The entries of the following table give the densities of states near the Fermi level of 11 crystals that contain palladium, as computed with revPBE in SIESTA. Structural relaxation had been carried out with PBE before the properties were calculated. Of the quantities in the table, the mean atomic mass is the one that follows from the formula rather than from a calculation.

```
crystal,structure,mean atomic mass (u),DOS within 0.2 eV of the Fermi level (states/eV per atom)
MnNi6Pd,P4/mmm,64.19,1.3
Fe4Pd,I4/mmm,65.96,0.9
Ni3Pd,P4/mmm,70.62,1.7
Ni3Pd,C2/m,70.62,1.7
CaPd2As2,I4/mmm,80.55,0.4
FePd,R-3m,81.13,0.9
MnCoPd2,Cm,81.68,0.7
CoNiPd2,Cm,82.62,1.2
PdPtSi2,Pmc2_1,89.42,0.2
PdPt2IrSi4,Pm,100.14,0.2
PdPt3Si2Ge2,Pm,111.64,0.3
```

The density of states near the Fermi level and the mean atomic mass broadly move in opposite directions. Where the density of states near the Fermi level is higher, the mean atomic mass is usually lower. Comparing CoNiPd2 with CaPd2As2 shows a departure from the tendency: CoNiPd2 has the higher density of states near the Fermi level (1.2 states/eV per atom versus 0.4 states/eV per atom) but the higher mean atomic mass (82.62 u versus 80.55 u). For the 4 crystals that contain nickel, the density of states near the Fermi level averages 1.5 states/eV per atom. The remaining entries average 0.5 states/eV per atom.